Calculated band gap, electron affinity and ionisation energy of films with (0001) faces

The table gives the band gap, electron affinity and ionisation energy of 12 films with (0001) faces, all of which I computed at the LDA level using Quantum ESPRESSO. Before these calculations, I relaxed the crystal structures with a different method, PBEsol.

| crystal | crystal structure | film | band gap (eV) | electron affinity (eV) | ionisation energy (eV) |
|---|---|---|---|---|---|
| SiO2(0001) | P3_121 | 9.1 Å | 3.629 | 5.0 | 8.62 |
| MgTiO3(0001) | – | 9 Å, Mg at the surface | 3.605 | 2.7 | 6.33 |
| Sb(0001) | R-3m | 3.7 Å | 0.895 | 4.4 | 5.31 |
| YOF(0001) | R-3m | 12.5 Å | 4.577 | 2.1 | 6.71 |
| Al2O3(0001) | R-3c | 6.5 Å | 5.065 | 2.4 | 7.44 |
| Ge15Sb2N18(0001) | – | 8 Å, Sb at the surface | 0.709 | 4.6 | 5.35 |
| Ga2O3(0001) | R-3c | 11.2 Å | 2.804 | 4.4 | 7.20 |
| Si3N4(0001) | P6_3/m | 4.4 Å | 1.262 | 4.9 | 6.11 |
| Ge3N4(0001) | – | 8 Å, N at the surface | 0.734 | 5.5 | 6.28 |
| Ge(0001) | P6_3/mmc | 6.6 Å, H-capped | 0.599 | 4.1 | 4.74 |
| Na3Sb(0001) | P6_3/mmc | 4.7 Å | 0.538 | 2.4 | 2.95 |
| MgTi2SnO6(0001) | – | 9 Å, Sn at the surface | 2.835 | 3.2 | 6.06 |

The band gap ranges from 0.538 eV for Na3Sb(0001) to 5.065 eV for Al2O3(0001). In general, the ionisation energy is higher where the band gap is larger, although the trend is not strict. An exception: MgTiO3(0001) has a larger band gap than Ga2O3(0001) (3.605 eV against 2.804 eV), yet its ionisation energy of 6.33 eV is lower than the 7.20 eV of Ga2O3(0001). Averaged over the 6 crystals that contain oxygen, the band gap is 3.752 eV. The remaining crystals average 0.789 eV. A nearly identical band gap (3.629 eV for SiO2(0001), 3.605 eV for MgTiO3(0001)) does not imply a similar ionisation energy: the values are 8.62 eV and 6.33 eV.